**Crystals that contain arsenic: Young's modulus and elastic constant C13**

The table below lists the Young's modulus and elastic constant C13 of 10 crystals that contain arsenic, calculated with PBEsol in VASP 6.6.1.

```
crystal,structure,Young's modulus (GPa),C13 (GPa)
LiIn3As2Se2,P-4m2,49.9,32
B2AsP,P-4m2,329.4,77
In5As2P3,I-4m2,77.1,49
Cs2AgAsCl6,P4/mmm,38.5,15
In5Sb2As3,I-4m2,60.2,39
Ga2CuAsS2,I-4m2,98.1,62
Be2SiSnAs4,I-4,119.6,49
Ba4As2O,I4/mmm,59.0,23
AlInAs2,P3m1,80.4,33
Al2Ga4Sb3As3,P3m1,85.3,30
```

Among these crystals, Cs2AgAsCl6 has the lowest Young's modulus (38.5 GPa) and B2AsP the highest (329.4 GPa). There is a clear tendency in the table. Crystals whose elastic constant C13 is higher usually have a Young's modulus that is higher. Al2Ga4Sb3As3 and In5Sb2As3 break the rule: In5Sb2As3 has a higher elastic constant C13 (39 GPa against 30 GPa) and still a lower Young's modulus (60.2 GPa against 85.3 GPa).